Each of the 12 point defects in crystals that contain iron below appears with its maximum atomic spin moment and density of states near the Fermi level, computed with PBE in GPAW. Geometries come from an earlier relaxation with PBEsol.

\begin{tabular}{lrrrr}
\hline
crystal & crystal structure & defect & max. spin moment of an atom (μB) & DOS within 0.4 eV of the Fermi level (states/eV per atom) \\
\hline
Fe2Co3Ag3 & P4mm & 25\% Ni & 2.82 & 0.83 \\
Fe3Sn & Fm-3m & Fe-on-Sn antisite, cell of 32 atoms & 2.55 & 0.87 \\
FeCo3 & Cu3Au type & Co vacancy, cell of 31 atoms & 2.52 & 1.18 \\
FeCo4Ni & P3m1 & 25\% Ga, +1\% biaxial strain in the (0001) plane & 2.32 & 0.98 \\
AlFe3 & Fm-3m & Zn-doped, cell of 32 atoms & 2.27 & 0.97 \\
Fe & bcc & 3.12\% Mn & 2.25 & 0.94 \\
YScFe4 & F-43m & Y vacancy, cell of 23 atoms & 1.82 & 1.01 \\
Fe2B & I4/mcm & S-doped, cell of 24 atoms & 1.82 & 0.86 \\
AlInFe6C2 & Fm-3m & 8.33\% Hf & 1.70 & 0.96 \\
TaFe2 & P6\_3/mmc & 12.5\% Zn & 1.35 & 1.07 \\
Fe5CuSe6 & P-3m1 & 16.7\% P & 1.23 & 0.83 \\
LiFeAs & P4/nmm & Li vacancy, cell of 23 atoms & 0.83 & 0.62 \\
\hline
\end{tabular}

- The maximum atomic spin moment ranges from 0.83 μB for the Li vacancy in LiFeAs to 2.82 μB for Fe2Co3Ag3 with 25% Ni.
- Sorting the entries by density of states near the Fermi level gives no recognizable pattern in the maximum atomic spin moment.
- The 3 crystals that contain cobalt have a mean maximum atomic spin moment of 2.55 μB, while the others average 1.76 μB.